Here we give the distance to the site's neighbours, maximum gap near the Fermi level and change in volume per atom of 7 point defects in crystals that contain copper. The values come from PBEsol calculations in the unnamed code.

| crystal | crystal structure | defect | mean distance to neighbours (Å) | max. gap near the Fermi level (eV) | change in volume (%) |
|---|---|---|---|---|---|
| CuBC4N4 | P-43m | As-doped, cell of 40 atoms | 1.65 | 2.7 | 3.46 |
| InCuO2 | R-3m | P-doped, cell of 28 atoms | 2.02 | 0.5 | 4.36 |
| Cu2O | Pn-3m | Ga-doped, cell of 24 atoms | 2.17 | 0.5 | 1.43 |
| AlGaCu2S4 | I-42m | As-doped, cell of 32 atoms | 2.36 | 0.6 | 1.06 |
| Ga3CuP2Se2 | P-4m2 | 25% Si | 2.36 | 0.6 | 1.18 |
| Cu2ZnSnS4 | Pmn2_1 | Cl-doped, cell of 32 atoms | 2.56 | 0.6 | 1.41 |
| In4CuAg3Te8 | P-4 | Zr-doped, cell of 32 atoms | 2.78 | 0.3 | 0.18 |

The distance to the site's neighbours and the change in volume per atom tend to move in opposite ways. A larger distance to the site's neighbours usually comes with a smaller change in volume per atom. Among the departures from this tendency is Cl-doped Cu2ZnSnS4. Its distance to the site's neighbours of 2.56 Å exceeds the 2.36 Å of As-doped AlGaCu2S4, whereas its change in volume per atom (1.41 %) is larger than the 1.06 % found for As-doped AlGaCu2S4. The change in volume per atom is largest for P-doped InCuO2 (4.36 %) and smallest for Zr-doped In4CuAg3Te8 (0.18 %).